Using PBEsol in VASP 6.6.1, we calculated the outward shift of the neighbours and gap between filled and empty levels of 8 point defects in crystals that contain oxygen, which the table below summarizes.

```
crystal     crystal structure                                      defect  mean outward shift of neighbours (Å)  gap between filled and empty levels (eV)
NaSn2BiO6                  R3  Sn vacancy (site 1 of 2), cell of 29 atoms                                   0.3                                      0.60
MgZnO2                   R-3m                Mg vacancy, cell of 27 atoms                                   0.2                                      0.00
MgAlGaO4                 Imma                Mg vacancy, cell of 27 atoms                                   0.1                                      0.05
Li14P2N6O3                P-3  Li vacancy (9-fold site), cell of 24 atoms                                  -0.1                                      0.00
Cd2Sb2O7                Fd-3m                Sb vacancy, cell of 43 atoms                                  -0.1                                      0.00
Ta2Zn3O8                 C2/c   O vacancy (site 4 of 4), cell of 25 atoms                                  -0.1                                      1.84
WMoO6                    P4mm                 W vacancy, cell of 31 atoms                                  -0.4                                      0.00
W3MoO12                    P4   W vacancy (site 2 of 3), cell of 31 atoms                                  -0.5                                      0.05
```

The Sn vacancy in NaSn2BiO6 has the largest outward shift of the neighbours in the table, and the W vacancy in W3MoO12 has the smallest outward shift of the neighbours. Across these crystals, the gap between filled and empty levels does not follow the outward shift of the neighbours in any clear way.